PBEsol calculations in the unnamed code give the birefringence, refractive index, band gap and mean nearest-neighbour distance shown below for 8 crystals that contain strontium. As is usual for PBEsol, the band gaps here are likely smaller than measured values. Whether every one of these crystals can be made is not shown by such calculations. Some exist only on paper.

```
crystal	birefringence, extraordinary less ordinary index	long-wavelength refractive index	band gap (eV)	mean nearest-neighbour distance (Å)
Sr2SiGeN4 (I-4)	-0.0977	2.341	3.396	1.98
SrLi2SnS4 (I-42m)	-0.0418	2.318	2.395	2.49
SrCaTi2O6 (R3)	-0.2315	2.175	3.652	1.98
SrTiO3 (R-3)	-0.2138	2.163	3.716	2.00
SrZrO3 (I4/mcm)	0.0337	2.162	3.707	2.18
SrCaZr2O6 (P4/mmm)	-0.0002	2.158	3.298	2.22
SrO (NiAs type)	0.0514	1.997	2.994	2.55
SrCl2 (rutile)	0.0337	1.627	5.248	2.87
```

- The highest refractive index belongs to Sr2SiGeN4 (2.341), the lowest to SrCl2 (1.627).
- Broadly, a crystal with a larger mean nearest-neighbour distance has a lower refractive index.
- One case against the tendency is SrLi2SnS4 versus SrTiO3: mean nearest-neighbour distance 2.49 Å against 2.00 Å, but refractive index 2.318 against 2.163, so the refractive index of SrLi2SnS4 is higher.